# Computed band gap and formation energy for crystals of four elements

The following table contains calculated band gap and formation energy for 11 crystals of four elements. The calculations were done with PBEsol in VASP 6.6.1. The mean atomic mass in the table is not a result of the calculations but follows directly from the chemical formula.

```json
[
  {"crystal": "Zn2Cd3Hg5Te10", "structure": "P1", "band gap (eV)": 0.000, "formation energy (eV/atom)": -0.256, "mean atomic mass (u)": 137},
  {"crystal": "ReMoTe2S2", "structure": "Imm2", "band gap (eV)": 0.000, "formation energy (eV/atom)": -0.531, "mean atomic mass (u)": 100},
  {"crystal": "Mn2NiPdSb2", "structure": "R3m", "band gap (eV)": 0.000, "formation energy (eV/atom)": -0.183, "mean atomic mass (u)": 86},
  {"crystal": "VInGeC", "structure": "R3m", "band gap (eV)": 0.312, "formation energy (eV/atom)": 0.695, "mean atomic mass (u)": 63},
  {"crystal": "KNa4CuSb2", "structure": "R-3m", "band gap (eV)": 0.609, "formation energy (eV/atom)": -0.331, "mean atomic mass (u)": 55},
  {"crystal": "AlAuRu3B7", "structure": "Pm", "band gap (eV)": 0.000, "formation energy (eV/atom)": -0.055, "mean atomic mass (u)": 50},
  {"crystal": "YTi2AgO6", "structure": "Pmn2_1", "band gap (eV)": 1.393, "formation energy (eV/atom)": -2.813, "mean atomic mass (u)": 39},
  {"crystal": "Ca2ZrSnO6", "structure": "I4/m", "band gap (eV)": 4.196, "formation energy (eV/atom)": -2.844, "mean atomic mass (u)": 39},
  {"crystal": "Ti2NbAl12Mo", "structure": "Pmmm", "band gap (eV)": 0.000, "formation energy (eV/atom)": -0.393, "mean atomic mass (u)": 38},
  {"crystal": "ZrTiGe2O8", "structure": "P2/m", "band gap (eV)": 1.241, "formation energy (eV/atom)": -2.500, "mean atomic mass (u)": 34},
  {"crystal": "ZrSi2GeO8", "structure": "Cmm2", "band gap (eV)": 2.411, "formation energy (eV/atom)": -2.598, "mean atomic mass (u)": 29}
]
```

As a rule, though with some exceptions, I find a lower formation energy for crystals whose band gap is larger. For VInGeC and Zn2Cd3Hg5Te10, the trend is reversed: VInGeC has the larger band gap of the two (0.312 eV and 0.000 eV), but the formation energy of VInGeC (0.695 eV/atom) is higher than that of Zn2Cd3Hg5Te10 (-0.256 eV/atom). Likewise, KNa4CuSb2 does not follow the trend when compared with ReMoTe2S2. With a band gap of 0.609 eV, KNa4CuSb2 exceeds the 0.000 eV of ReMoTe2S2, while its formation energy (-0.331 eV/atom) is higher than the -0.531 eV/atom found for ReMoTe2S2.